VASP calculations with LAK gave the formation energies of the 8 crystals that contain palladium in the table. The mean atomic mass is taken from the formula, not computed.

```
crystal               mean atomic mass (u)  formation energy (eV/atom)
HfAlPd2 (P6_3/mmc)                   104.6                       −0.71
PdPtIr2Si4 (Pm)                       99.8                       −0.64
Al2Pd (antifluorite)                  53.5                       −0.50
In2Pd3 (R-3m)                        109.8                       −0.39
TiPd (CsCl type)                      77.1                       −0.33
HfPd3 (Cu3Au type)                   124.4                       −0.73
MnPdSb (I-4m2)                        94.4                       −0.40
CoPdSi4 (P4/mmm)                      46.3                       −0.09
```

In this table, a higher mean atomic mass usually comes with a lower formation energy. An exception: In2Pd3 has a higher mean atomic mass than PdPtIr2Si4 (109.8 u against 99.8 u), yet its formation energy is higher (−0.39 eV/atom against −0.64 eV/atom). The formation energy ranges from −0.73 eV/atom for HfPd3 to −0.09 eV/atom for CoPdSi4.